# Band gaps of crystals that contain hydrogen: calculated values

This table contains 9 crystals that contain hydrogen. Their band gaps were computed in the unnamed code with LDA. The mean atomic mass is included for reference and follows from the formula rather than from the calculations.

```
crystal  structure  mean atomic mass (u)  band gap (eV)
BHO2        P2_1/c                  11.0            6.5
HCl           Imm2                  18.2            4.8
KHCO2         Cmcm                  16.8            3.9
NaH      rock salt                  12.0            3.5
HCl         I4/mmm                  18.2            2.6
CsH          Pm-3m                  67.0            2.4
Ca3SnH2       Cmcm                  40.2            0.1
InH      CsCl type                  57.9            0.0
TlH      CsCl type                 102.7            0.0
```

Where the band gap is larger, the mean atomic mass is mostly lower. This tendency is not followed by HCl (Imm2) and NaH. Although HCl (Imm2) has the larger band gap (4.8 eV, compared with 3.5 eV for NaH), its mean atomic mass of 18.2 u is higher than the 12.0 u of NaH.

The band gaps given by LDA are usually smaller than measured values.